For 11 point defects in crystals that contain chlorine, the table gives the maximum gap near the Fermi level and defect formation energy as obtained from PBE calculations carried out with SIESTA 5.4.2.

```
crystal     crystal structure                                                                 defect  max. gap near the Fermi level (eV)  defect formation energy (eV)
KLaCl4                   R-3m                            Cl vacancy (10-fold site), cell of 23 atoms                               3.957                         3.912
KNaCl2                   R-3m                                       O interstitial, cell of 29 atoms                               3.284                         1.198
KAuCl4                 P2_1/c                             Cl vacancy (site 2 of 4), cell of 23 atoms                               2.683                         1.371
Rb2TeCl6                Fm-3m                                           Te vacancy, cell of 35 atoms                               2.668                         6.809
TiGaCl6                     –                                    Ti vacancy, sheet, cell of 31 atoms                               1.902                         3.673
Au2BrCl                I4_1md  Cl vacancy, −2.4% biaxial strain in the (001) plane, cell of 31 atoms                               1.425                         1.960
K3Mn2Cl7               I4/mmm                             Cl vacancy (site 3 of 3), cell of 23 atoms                               1.255                         3.745
Cs2PtCl6                Fm-3m                                           Pt vacancy, cell of 35 atoms                               0.780                         4.463
Cs2CrAgCl6              P-3m1                                           Cl vacancy, cell of 29 atoms                               0.562                         2.294
Li2ReCl6                    –                                    Re vacancy, sheet, cell of 35 atoms                               0.385                         5.965
GaAgSbCl                  R3m                                      Ag interstitial, cell of 29 atoms                               0.277                         1.453
```

Between the defect formation energy and the maximum gap near the Fermi level there is no clear relation in this table. The 4 crystals that contain potassium have a mean maximum gap near the Fermi level of 2.795 eV, compared with 1.143 eV for the rest. The maximum gap near the Fermi level ranges from 0.277 eV for the Ag interstitial in GaAgSbCl to 3.957 eV for the Cl vacancy in KLaCl4.

The defects considered here are neutral, and their energies refer to atoms exchanged with the pure elements.